Films with (11-20) faces: ionisation energy and band gap

Calculations with PBE0@PBE in GPAW gave the ionisation energy and band gap shown here. The set covers 18 films with (11-20) faces. The crystal structures were relaxed beforehand with PBE.

| crystal | crystal structure | film | ionisation energy (eV) | band gap (eV) |
|---|---|---|---|---|
| BiSb(11-20) | R3m | 6.7 Å | 5.01 | 1.1 |
| Ga2AsP(11-20) | R3m | 6.0 Å | 5.93 | 1.7 |
| InN(11-20) | – | 7 Å, In at the surface | 6.33 | 1.7 |
| K2Sn2SbAs(11-20) | P3m1 | 4.3 Å | 3.80 | 1.9 |
| LiBC(11-20) | P6_3/mmc | 5.5 Å | 4.78 | 2.0 |
| Al2InSb3(11-20) | P3m1 | 9.0 Å | 5.44 | 2.0 |
| ZnCd3Te2Se2(11-20) | P3m1 | 11.1 Å | 6.23 | 2.6 |
| CdHgS2(11-20) | R3m | 6.3 Å | 6.76 | 2.8 |
| Li2NbBiO6(11-20) | R-3 | 5.3 Å | 8.38 | 3.2 |
| GaAlN2(11-20) | P3m1 | 4.8 Å | 6.69 | 3.5 |
| SrCaTeS(11-20) | R3m | 8.8 Å | 5.30 | 3.5 |
| CdS(11-20) | wurtzite | 4.2 Å | 7.22 | 4.0 |
| AlH3(11-20) | R-3c | 6.7 Å | 7.57 | 4.0 |
| Sr3Ge2PbCl12(11-20) | – | 8 Å, Ge at the surface | 7.71 | 5.3 |
| Na2TaNbO6(11-20) | R-3 | 11.1 Å | 7.98 | 5.4 |
| BN(11-20) | wurtzite | 12.8 Å | 7.92 | 6.2 |
| YAlO3(11-20) | R-3c | 5.3 Å | 7.91 | 6.3 |
| Sr2ClF3(11-20) | R3m | 6.3 Å | 7.73 | 6.9 |

- The ionisation energy spans from 3.80 eV for K2Sn2SbAs(11-20) to 8.38 eV for Li2NbBiO6(11-20).
- A higher ionisation energy usually goes with a larger band gap in this table.
- Compare Li2NbBiO6(11-20) and Sr3Ge2PbCl12(11-20). Li2NbBiO6(11-20) has the higher ionisation energy, 8.38 eV against 7.71 eV. Its band gap, 3.2 eV, is still smaller than the 5.3 eV of Sr3Ge2PbCl12(11-20).
- Among the 3 crystals that contain antimony, the mean ionisation energy is 4.75 eV. Among the others it is 6.96 eV.